## Exercise: density and volume per atom for a set of crystals that contain bismuth

Using MACE 0.3.16 with MACE-MPA-0, the density and volume per atom were calculated for each of 15 crystals that contain bismuth, and the table records the results.

```
crystal             density (g/cm³)  volume per atom (Å³)
Li6BiSbO8 (P2)                5.043                10.297
LuGa2BiO6 (P4/mmm)            8.965                11.472
YCr2BiO6 (R3)                 6.398                12.923
AlBiO3 (C2/m)                 7.181                13.133
Ca2VBiO6 (I4/m)               5.385                13.447
BiVO4 (I4_1/amd)              6.054                14.809
Ca2NbBiO6 (Amm2)              3.574                22.208
TiBi (rock salt)              9.108                23.413
NaBiS2 (I4_1/amd)             5.118                24.015
AuPdSn4Bi4 (C2)               9.562                28.030
Sr2BiSb2P (Imma)              5.491                33.200
Ga3InBi4 (Cm)                 7.050                34.150
La2Bi (I4/mmm)                7.827                34.424
SrBiSb (P4/nmm)               6.356                36.435
In4Bi3Sb (P-43m)              6.522                38.446
```

Reading down the column, we found the highest density for AuPdSn4Bi4 (9.562 g/cm³) and the lowest density for Ca2NbBiO6 (3.574 g/cm³). In this table, the volume per atom and the density showed no clear relation to each other. We used the relation that density equals the mean atomic mass over the volume per atom. For masses in u and volumes in Å³, the result was multiplied by 1.6605 to obtain g/cm³.